The table lists the elastic constant C44, elastic constant C12, volume per atom and elastic constant C13 of 7 crystals of three elements, all calculated with SevenNet-0 in SevenNet.

```
crystal	structure	C44 (GPa)	C12 (GPa)	volume per atom (Å³)	C13 (GPa)
Ni2PdPt	I4/mmm	94.55	177.87	13.3	197.2
Al5CoNi4	P4/mmm	73.89	157.55	11.9	158.7
Zn5CuO6	P3m1	29.62	118.81	12.3	97.3
ReMoO6	P4mm	51.70	164.36	14.2	88.7
KAsO2	R-3m	33.03	71.43	14.4	53.0
LiErAg2	P4/mmm	31.13	22.26	21.0	52.2
SnPb3Se4	P4/mmm	9.50	45.90	29.5	13.2
```

The volume per atom ranges from 11.9 Å³ for Al5CoNi4 up to 29.5 Å³ for SnPb3Se4. On the whole, the volume per atom is smaller where the elastic constant C13 is higher, although the rule is not strict. Not every pair fits, however. Compared with Al5CoNi4, Ni2PdPt has the higher elastic constant C13, 197.2 GPa against 158.7 GPa, and still its volume per atom of 13.3 Å³ is larger than the 11.9 Å³ of Al5CoNi4.